Selected vanadium-doped crystals: calculated maximum atomic spin moment and gap between filled and empty levels

Values of maximum atomic spin moment and gap between filled and empty levels are given for 6 vanadium-doped crystals. They were obtained from LDA calculations run in CP2K. Before the calculations reported here, each structure was relaxed using r2SCAN.

| crystal | crystal structure | defect | max. spin moment of an atom (μB) | gap between filled and empty levels (eV) |
|---|---|---|---|---|
| AlP | zinc blende | V-doped, cell of 54 atoms | 2.1 | 0.373 |
| SiC | R3m | V-doped, cell of 70 atoms | 1.0 | 0.000 |
| Ge2SiN4 | I-42d | V-doped, cell of 28 atoms | 1.0 | 0.378 |
| MgSiN2 | Pna2_1 | V-doped, cell of 32 atoms | 1.0 | 0.151 |
| GeSnO4 | Cmmm | V-doped, cell of 24 atoms | 1.1 | 0.484 |
| GaN | wurtzite | V-doped, cell of 48 atoms | 1.9 | 0.000 |

Within this set, the maximum atomic spin moment gives no useful indication of the gap between filled and empty levels.